Below you will find 9 point defects in crystals that contain silicon, each with its maximum atomic spin moment and gap between filled and empty levels. These numbers were calculated, not measured: the method is HSE06@PBE, and the program is GPAW. Before these calculations, the crystal structures had been relaxed with a different method, r2SCAN.

\begin{tabular}{lrrrr}
\hline
crystal & crystal structure & defect & max. spin moment of an atom (μB) & gap between filled and empty levels (eV) \\
\hline
ZrSiGeSnO8 & Pm & 6.25\% N & 0.311 & 2.9 \\
Al2SiGeO7 & Cm & Sb-doped, cell of 44 atoms & 0.190 & 1.7 \\
SiGeO4 & Cmmm & N-doped, cell of 24 atoms & 0.289 & 2.7 \\
Al2SiO5 & Pnma & Al vacancy (4-fold site), cell of 31 atoms & 0.482 & 2.0 \\
SiO2 & P3\_221 & H-doped, cell of 27 atoms & 0.285 & 2.8 \\
Si3N4 & P31c & C-doped, cell of 28 atoms & 0.231 & 2.6 \\
Si5GeN8 & Pm & 6.25\% C & 0.227 & 1.9 \\
ZnSiO3 & Imm2 & N-doped, cell of 50 atoms & 0.252 & 2.6 \\
SiC & Cm & Sb-doped, cell of 32 atoms & 0.097 & 0.9 \\
\hline
\end{tabular}

The largest maximum atomic spin moment belongs to the Al vacancy in Al2SiO5 (0.482 μB), and the smallest to Sb-doped SiC (0.097 μB). As a general tendency, the gap between filled and empty levels is larger where the maximum atomic spin moment is larger. Here is one case that does not fit: the maximum atomic spin moment is 0.482 μB for the Al vacancy in Al2SiO5 and 0.285 μB for H-doped SiO2, while the gap between filled and empty levels is 2.0 eV for the Al vacancy in Al2SiO5 and 2.8 eV for H-doped SiO2, so the Al vacancy in Al2SiO5 has the smaller gap between filled and empty levels of the two. The crystals that contain oxygen, 6 in all, have a mean maximum atomic spin moment of 0.301 μB, while the other crystals have a mean of 0.185 μB.